The table below lists the electronic permittivity, mean nearest-neighbour distance and formation energy of 10 crystals of three elements, calculated with PBE in VASP 6.6.1.

| crystal | electronic relative permittivity | mean nearest-neighbour distance (Å) | formation energy (eV/atom) |
|---|---|---|---|
| Cs4IBr3 (Im-3m) | 3.0 | 3.87 | −1.776 |
| KNa3Te2 (P-4m2) | 4.1 | 3.26 | −0.929 |
| Zn5CdS6 (P31m) | 5.9 | 2.37 | −0.768 |
| Rb2HfF6 (P-3m1) | 2.1 | 2.23 | −3.467 |
| GaInO3 (R32) | 4.9 | 2.06 | −1.647 |
| Ga3AlN4 (P3m1) | 5.5 | 1.94 | −0.697 |
| Li6WO6 (R-3) | 3.7 | 1.92 | −2.116 |
| SiAs2O7 (P6_3/m) | 3.2 | 1.72 | −1.526 |
| LuBO3 (R-3c) | 3.4 | 1.56 | −3.161 |
| BAsO4 (I-4) | 3.1 | 1.52 | −1.675 |

At one end of the electronic permittivity range stands Zn5CdS6 with 5.9. At the other end stands Rb2HfF6 with 2.1. In general, the higher the electronic permittivity, the higher the formation energy, although the trend is not strict. The trend does not hold for every pair. Li6WO6 has the higher electronic permittivity (3.7 against 3.2), yet its formation energy is lower than that of SiAs2O7 (−2.116 eV/atom against −1.526 eV/atom).